## Calculated mean nearest-neighbour distance and density for crystals that contain strontium

For 14 crystals that contain strontium, mean nearest-neighbour distance and density were calculated with PET-MAD-S 1.6 in UPET, and the table gives the results. Mean atomic mass needs no calculation and is derived from the formula.

| crystal | structure | mean nearest-neighbour distance (Å) | mean atomic mass (u) | density (g/cm³) |
|---|---|---|---|---|
| Na2SrSiS4 | I-4 | 2.42 | 36.2 | 2.41 |
| Sr3CaF8 | Pm-3m | 2.43 | 37.9 | 4.05 |
| Sr2HfTiO6 | Amm2 | 2.07 | 49.8 | 6.29 |
| Sr3Ge2As4 | P2_1/c | 2.67 | 78.6 | 4.73 |
| SrIr2 | cubic Laves | 2.88 | 157.4 | 13.69 |
| SrZn2P2 | P-3m1 | 2.58 | 56.1 | 4.54 |
| SrPt2As2 | P4/nmm | 2.70 | 125.5 | 10.40 |
| Sr4TaAlO8 | C2/m | 2.11 | 49.0 | 5.96 |
| SrPd2Ge2 | I4/mmm | 2.69 | 89.1 | 7.43 |
| Sr3AsN | Pm-3m | 2.75 | 70.4 | 4.45 |
| SrHfO3 | Imma | 2.16 | 62.8 | 7.63 |
| CsSrBrCl2 | P4mm | 3.05 | 74.3 | 3.17 |
| Sr2ZnWO6 | P2_1/c | 2.06 | 52.0 | 6.91 |
| SrSnP | P4/nmm | 2.65 | 79.1 | 4.59 |

Of all entries, CsSrBrCl2 has the largest mean nearest-neighbour distance (3.05 Å) and Sr2ZnWO6 the smallest (2.06 Å). Mean nearest-neighbour distance and mean atomic mass tend to rise together in this table. An exception is Na2SrSiS4. Its mean nearest-neighbour distance, 2.42 Å, is larger than that of Sr2ZnWO6, 2.06 Å, but its mean atomic mass, 36.2 u, is lower than the 52.0 u of Sr2ZnWO6. The tendency likewise fails for Sr3AsN against SrSnP: a larger mean nearest-neighbour distance (2.75 Å against 2.65 Å) goes with a lower mean atomic mass (70.4 u against 79.1 u).